For 12 films that contain oxygen, the electron affinity, ionisation energy and band gap were calculated with PBEsol+U using SIESTA, and the results are collected in the table below. Structural relaxation was carried out separately, with PBEsol, before the present calculations were run.

```json
[
  {"crystal": "HfTiO4(100)", "crystal structure": "Pmn2_1", "film": "5.8 Å", "electron affinity (eV)": 3.10, "ionisation energy (eV)": 7.51, "band gap (eV)": 4.41},
  {"crystal": "TiSiO4(100)", "crystal structure": "Cmmm", "film": "6.2 Å", "electron affinity (eV)": 4.31, "ionisation energy (eV)": 7.91, "band gap (eV)": 3.60},
  {"crystal": "ZrTiO4(010)", "crystal structure": "P2/c", "film": "10.2 Å", "electron affinity (eV)": 4.42, "ionisation energy (eV)": 7.81, "band gap (eV)": 3.39},
  {"crystal": "MgTi2O5(001)", "crystal structure": "Cmcm", "film": "15.0 Å", "electron affinity (eV)": 3.06, "ionisation energy (eV)": 5.80, "band gap (eV)": 2.74},
  {"crystal": "TiO2(010)", "crystal structure": "Pbca", "film": "13.8 Å", "electron affinity (eV)": 5.02, "ionisation energy (eV)": 7.60, "band gap (eV)": 2.58},
  {"crystal": "TiGe2O6(001)", "crystal structure": "C2", "film": "5.8 Å", "electron affinity (eV)": 4.75, "ionisation energy (eV)": 7.25, "band gap (eV)": 2.50},
  {"crystal": "Li2MnO2(0001)", "crystal structure": "P-3m1", "film": "10.5 Å", "electron affinity (eV)": 0.57, "ionisation energy (eV)": 2.46, "band gap (eV)": 1.89},
  {"crystal": "Cs2CuAuO2(010)", "crystal structure": "C2/m", "film": "5.8 Å", "electron affinity (eV)": 0.55, "ionisation energy (eV)": 2.05, "band gap (eV)": 1.51},
  {"crystal": "TiSnO4(100)", "crystal structure": "Pmn2_1", "film": "7.7 Å", "electron affinity (eV)": 4.55, "ionisation energy (eV)": 5.98, "band gap (eV)": 1.43},
  {"crystal": "ScInCu2O4(010)", "crystal structure": "C2/m", "film": "6.5 Å", "electron affinity (eV)": 3.69, "ionisation energy (eV)": 4.81, "band gap (eV)": 1.12},
  {"crystal": "Cu2O(111)", "crystal structure": "Pn-3m", "film": "4.9 Å", "electron affinity (eV)": 4.47, "ionisation energy (eV)": 5.56, "band gap (eV)": 1.09},
  {"crystal": "AlInCu2O4(11-20)", "crystal structure": "P-3m1", "film": "6.1 Å", "electron affinity (eV)": 4.30, "ionisation energy (eV)": 5.10, "band gap (eV)": 0.80}
]
```

The band gap and the ionisation energy broadly rise together: entries whose band gap is larger mostly have an ionisation energy that is higher too. One departure from the trend involves Li2MnO2(0001) and Cu2O(111). The band gap is 1.89 eV for Li2MnO2(0001) and 1.09 eV for Cu2O(111), whereas the ionisation energy is 2.46 eV and 5.56 eV respectively, so the ionisation energy of Li2MnO2(0001) is lower despite its larger band gap. Likewise, Cs2CuAuO2(010) has a larger band gap than AlInCu2O4(11-20) (1.51 eV and 0.80 eV respectively), whereas its ionisation energy, at 2.05 eV, is lower than that of AlInCu2O4(11-20), at 5.10 eV. At 4.41 eV, the band gap of HfTiO4(100) exceeds that of every other entry, and at 0.80 eV, the band gap of AlInCu2O4(11-20) is below all the rest.